## Effective hole mass and lattice parameter a of crystals with the rock-salt structure

For 9 crystals with the rock-salt structure, the effective hole mass and lattice parameter a were calculated with revTPSS using VASP, and the results are collected below. The column for the mean atomic mass is taken from the formula rather than from the calculations.

```
crystal  hole mass (mₑ)  mean atomic mass (u)  a (Å)
NaH                1.53                 12.00   4.79
MgS                0.50                 28.18   5.21
BaO                1.04                 76.66   5.58
NaCl               1.33                 29.22   5.66
NaBr               1.04                 51.45   5.99
SrS                0.53                 59.84   6.05
BaS                0.60                 84.70   6.42
NaI                0.80                 74.95   6.48
RbBr               1.62                 82.69   7.01
```

No clear link between the lattice parameter a and the effective hole mass shows up in these results. Looking at the effective hole mass, MgS is at the low end of the table with 0.50 mₑ and RbBr at the high end with 1.62 mₑ. Averaged over the 3 crystals that contain sulfur, the effective hole mass is 0.54 mₑ. For the rest it is 1.23 mₑ. NaBr and SrS have nearly the same lattice parameter a (5.99 Å and 6.05 Å) but clearly different effective hole masses (1.04 mₑ and 0.53 mₑ).